**Calculated band gaps of crystals of four elements**

The table lists band gaps for 13 crystals of four elements, calculated with PBEsol in FLEUR MaX-R8.1. All geometries come from an earlier relaxation with PBE. Mean atomic masses come from the formulas, not from the calculations.

| crystal | band gap (eV) | mean atomic mass (u) |
|---|---|---|
| InAg9BiSb (P3m1) | 0.0 | 118.0 |
| ScTaGe2Pb2 (C2) | 0.0 | 130.9 |
| NiAgAsBr (R3m) | 0.0 | 80.3 |
| Ni2PdPtSi4 (Pm) | 0.0 | 66.4 |
| MgMn2Al4Ni (Pmmm) | 0.0 | 37.6 |
| AlInSbP (Pmm2) | 0.2 | 73.6 |
| ZnCd3Se3S (Pm) | 0.5 | 83.9 |
| Sc2Ga2InN5 (R-3m) | 0.9 | 41.4 |
| Al3Ga2InN6 (Cm) | 2.0 | 34.9 |
| MgPb2TeO6 (Fm-3m) | 2.2 | 66.2 |
| NaLaHf2O6 (Fm-3m) | 2.7 | 61.5 |
| YScAl2O6 (P-3m1) | 3.7 | 28.4 |
| LuScAl2O6 (P-3m1) | 3.7 | 37.0 |

Averaged over the 4 crystals that contain oxygen, the band gap is 3.1 eV. The remaining crystals average 0.4 eV. A lower mean atomic mass is mostly found in crystals whose band gap is larger. Compare ZnCd3Se3S and MgMn2Al4Ni: the band gap is larger for ZnCd3Se3S (0.5 eV, against 0.0 eV), but the mean atomic mass is higher (83.9 u, against 37.6 u). PBEsol tends to give band gaps smaller than those measured.